On the effective electron mass and effective hole mass of crystals that contain aluminium

Here we turn to 7 crystals that contain aluminium. Their effective electron mass and effective hole mass, as listed in the table, come from calculations with LDA performed in GPAW. The crystal structures had been relaxed beforehand with PBE. Only the mean atomic mass is independent of the calculations. It is obtained from the formula of each crystal.

```
crystal           electron mass (mₑ)  hole mass (mₑ)  mean atomic mass (u)
Al2InAs2P (Imm2)                0.08            0.17                 58.27
Al4Sb2AsP (Cm)                  0.36            0.20                 57.17
Al2GaIn2P5 (Cm)                 0.12            0.23                 50.82
Al5GaAsP5 (Pmm2)                0.32            0.32                 36.20
AlGa2N3 (P3m1)                  0.20            0.45                 34.74
ScAlGa2N4 (P3m1)                0.24            0.58                 33.43
TaNbAl2O8 (Cm)                  1.49            2.82                 37.98
```

The largest effective hole mass in the table, 2.82 mₑ, belongs to TaNbAl2O8, whereas Al2InAs2P has the smallest, 0.17 mₑ. A larger effective hole mass generally goes along with a lower mean atomic mass in this table. The tendency is not without exceptions. Thus TaNbAl2O8 has a larger effective hole mass than AlGa2N3 (2.82 mₑ against 0.45 mₑ), yet its mean atomic mass is higher: 37.98 u compared with 34.74 u. Taken together, the 4 crystals that contain phosphorus reach a mean effective hole mass of 0.23 mₑ. For the remaining crystals the mean is 1.28 mₑ.